The table lists 9 point defects in crystals that contain silicon. For each, it gives the maximum gap near the Fermi level and maximum atomic spin moment. All values were calculated with PBEsol+D3 in SIESTA. The crystal structures were relaxed beforehand with r2SCAN.

```json
[
  {"crystal": "CdAg2SiS4", "crystal structure": "Pmn2_1", "defect": "Sb-doped, cell of 32 atoms", "max. gap near the Fermi level (eV)": 0.766, "max. spin moment of an atom (μB)": 0.227},
  {"crystal": "Sr2SiCN4", "crystal structure": "C2/m", "defect": "B-doped, cell of 32 atoms", "max. gap near the Fermi level (eV)": 1.098, "max. spin moment of an atom (μB)": 0.363},
  {"crystal": "SiP", "crystal structure": "–", "defect": "Si-on-P antisite (site 1 of 3), sheet, cell of 36 atoms", "max. gap near the Fermi level (eV)": 1.120, "max. spin moment of an atom (μB)": 0.576},
  {"crystal": "SiC", "crystal structure": "P6_3mc", "defect": "2.78% Ag", "max. gap near the Fermi level (eV)": 1.227, "max. spin moment of an atom (μB)": 0.274},
  {"crystal": "MgSiO3", "crystal structure": "C2/c", "defect": "Sb-doped, cell of 60 atoms", "max. gap near the Fermi level (eV)": 2.468, "max. spin moment of an atom (μB)": 0.297},
  {"crystal": "Mg4Si2GeSnN8", "crystal structure": "P1", "defect": "B-doped, cell of 32 atoms", "max. gap near the Fermi level (eV)": 2.479, "max. spin moment of an atom (μB)": 0.334},
  {"crystal": "MgSiP2O8", "crystal structure": "Amm2", "defect": "P vacancy (site 1 of 2), cell of 23 atoms", "max. gap near the Fermi level (eV)": 2.911, "max. spin moment of an atom (μB)": 0.916},
  {"crystal": "Li2SiO3", "crystal structure": "Cmc2_1", "defect": "Li-on-Si antisite, cell of 48 atoms", "max. gap near the Fermi level (eV)": 4.057, "max. spin moment of an atom (μB)": 1.063},
  {"crystal": "Al2SiO5", "crystal structure": "P-1", "defect": "Cd-doped, cell of 32 atoms", "max. gap near the Fermi level (eV)": 4.577, "max. spin moment of an atom (μB)": 0.220}
]
```

The top value of the maximum atomic spin moment belongs to the Li-on-Si antisite in Li2SiO3: 1.063 μB. The bottom value belongs to Cd-doped Al2SiO5: 0.220 μB. There is no clear trend between the maximum gap near the Fermi level and the maximum atomic spin moment. High and low values are mixed.